Exercise: mean nearest-neighbour distance and density for crystals of space group P-43m

The table lists the mean nearest-neighbour distance and density of 10 crystals of space group P-43m. All values were calculated with PBEsol in ABINIT 10.8.3.

| crystal | mean nearest-neighbour distance (Å) | density (g/cm³) |
|---|---|---|
| Na5Li3O4 | 2.252 | 2.3 |
| ZrNF | 2.180 | 5.8 |
| Ti4CoIr3Sb4 | 2.574 | 9.9 |
| Zn4TeSe3 | 2.475 | 5.5 |
| Zr4CoIr3Sb4 | 2.664 | 10.2 |
| Mg4AgAu3Sb4 | 2.779 | 7.9 |
| Sc3GaN4 | 2.031 | 4.0 |
| Ga3AlAs4 | 2.453 | 4.9 |
| Hf4CoIr3Sb4 | 2.649 | 12.8 |
| Mg4Ag3PdSb4 | 2.737 | 6.4 |

- Hf4CoIr3Sb4 has the highest density in the table, 12.8 g/cm³. The lowest density belongs to Na5Li3O4, with 2.3 g/cm³.
- The mean nearest-neighbour distance and the density mostly rise together. A crystal with a larger mean nearest-neighbour distance usually has a higher density.
- The trend has exceptions. One is Mg4AgAu3Sb4. Its mean nearest-neighbour distance is 2.779 Å, above the 2.649 Å of Hf4CoIr3Sb4. But its density, 7.9 g/cm³, is lower than the 12.8 g/cm³ of Hf4CoIr3Sb4.